### A look at bulk modulus and elastic constant C44 across crystals of space group P4/mmm

Below you'll find the bulk modulus and elastic constant C44 of 11 crystals of space group P4/mmm. Everything was calculated in UPET 0.3.1 at the PET-OMAD-S level.

| crystal | bulk modulus (GPa) | C44 (GPa) |
|---|---|---|
| TiTaW2 | 205.59 | 43.94 |
| Ga2CoRu | 191.13 | 104.53 |
| TaCu | 176.66 | 98.32 |
| WSeO6 | 160.10 | 75.65 |
| Hg2Ir | 127.23 | 68.82 |
| Sc2GaCu | 84.65 | 66.49 |
| CaMg2AsN | 81.94 | 55.18 |
| Mg2CdPI2Cl | 53.96 | 26.83 |
| NaLiSc2Te4 | 49.93 | 20.66 |
| Sr6TeCN2 | 44.64 | 25.78 |
| Li6AsP | 36.04 | 17.86 |

The range of elastic constant C44 runs from 17.86 GPa for Li6AsP up to 104.53 GPa for Ga2CoRu. Roughly speaking, crystals with a higher bulk modulus tend to have a higher elastic constant C44 too. TiTaW2 and WSeO6 don't follow the trend. The bulk modulus of TiTaW2 is 205.59 GPa, that of WSeO6 160.10 GPa, yet TiTaW2 has the lower elastic constant C44: 43.94 GPa against 75.65 GPa.